I computed maximum atomic spin moment and gap between filled and empty levels for 6 gallium vacancies with HSE06, using the unnamed plane-wave code. The results are in the table. Structural relaxation was done separately, with PBE.

| crystal | crystal structure | defect | max. spin moment of an atom (μB) | gap between filled and empty levels (eV) |
|---|---|---|---|---|
| ScGa3O6 | Cm | Ga vacancy (site 1 of 3), cell of 29 atoms | 0.78 | 1.268 |
| Al2Ga3In3N8 | Cm | Ga vacancy (site 2 of 3), cell of 31 atoms | 0.59 | 1.044 |
| AlGaO3 | R32 | Ga vacancy, cell of 39 atoms | 0.59 | 0.935 |
| Sc2GaN3 | P3m1 | Ga vacancy (site 1 of 2), cell of 35 atoms | 0.65 | 0.791 |
| GaAlP2 | Pmn2_1 | Ga vacancy, cell of 31 atoms | 0.32 | 0.543 |
| GaBO3 | R-3c | Ga vacancy, cell of 39 atoms | 0.25 | 0.000 |

Crystals with a larger gap between filled and empty levels mostly have a larger maximum atomic spin moment too. The Ga vacancy in Al2Ga3In3N8 and the Ga vacancy in Sc2GaN3 go against this. The Ga vacancy in Al2Ga3In3N8 has the larger gap between filled and empty levels (1.044 eV against 0.791 eV), yet its maximum atomic spin moment is smaller: 0.59 μB against 0.65 μB. The gap between filled and empty levels ranges from 0.000 eV for the Ga vacancy in GaBO3 to 1.268 eV for the Ga vacancy in ScGa3O6.